For each of 8 crystals that contain aluminium, the table gives the transverse speed of sound, longitudinal speed of sound and Poisson's ratio as calculated with PBEsol in the unnamed plane-wave code.

| crystal | structure | transverse speed of sound (km/s) | longitudinal speed of sound (km/s) | Poisson's ratio |
|---|---|---|---|---|
| AlIn | R-3m | 1.074 | 3.38 | 0.44 |
| Sc4AlRu3 | Im-3m | 3.083 | 5.84 | 0.31 |
| AlNiRuMo | P4mm | 3.495 | 6.46 | 0.29 |
| Al2NiS4 | C2/m | 3.496 | 6.45 | 0.29 |
| Al3In3SbAs3P2 | P31m | 2.628 | 4.83 | 0.29 |
| Al3Ga2InP6 | Pm | 3.617 | 6.44 | 0.27 |
| Nb2AlN | P6_3/mmc | 4.158 | 7.29 | 0.26 |
| AlGa3Sb3P | R3m | 2.589 | 4.54 | 0.26 |

The longitudinal speed of sound and the transverse speed of sound tend to move together in this set: crystals with a higher longitudinal speed of sound usually have a higher transverse speed of sound. Against this trend, AlNiRuMo has a transverse speed of sound of 3.495 km/s, which is lower than the 3.617 km/s of Al3Ga2InP6, although its longitudinal speed of sound of 6.46 km/s is higher than the 6.44 km/s of Al3Ga2InP6. For the crystals that contain indium, 3 in all, the mean transverse speed of sound comes to 2.440 km/s, against 3.364 km/s for the remaining ones.